Crystals that contain phosphorus compared by band gaps

For 12 crystals that contain phosphorus we calculated band gaps with PBE+D3(BJ), using GPAW, and collected the results in the table. The crystal structures had been relaxed with PBE before these calculations. The mean atomic mass is not a result of the calculations. It follows directly from the formula.

```
crystal       structure  band gap (eV)  mean atomic mass (u)
NaBiP2Se6          P2_1           1.69                    77
Al3As2P            Imm2           1.46                    44
AlGa2AsP2          P3m1           1.25                    51
Al2GaAsP2          P3m1           1.24                    43
ZnSiAsP      I2_12_12_1           1.20                    50
LiBeP            P4/nmm           1.15                    16
ZnGeAsP      I2_12_12_1           0.57                    61
ZnSnAsP      I2_12_12_1           0.17                    72
AlGa5Sb5P            Cm           0.00                    85
In6SbAsP2N2        P3m1           0.00                    81
In3SbP2           I-4m2           0.00                    88
ZnPbAsP      I2_12_12_1           0.00                    95
```

The band gap drops steadily along ZnSiAsP 1.20 eV, ZnGeAsP 0.57 eV, ZnSnAsP 0.17 eV, ZnPbAsP 0.00 eV, where a single element is replaced by the next one down its group. Crystals with a larger band gap mostly have a lower mean atomic mass. The tendency does not hold for NaBiP2Se6 and LiBeP. The band gap of NaBiP2Se6 is larger, at 1.69 eV against 1.15 eV, but its mean atomic mass is higher: 77 u against 16 u. Of the crystals in the table, 3 contain antimony. Their mean band gap is 0.00 eV, and that of the others is 0.97 eV.

As usual for PBE+D3(BJ), the calculated band gaps are likely smaller than the measured ones. Calculations of this kind do not show whether all of these crystals can be made, and some of them exist only on paper.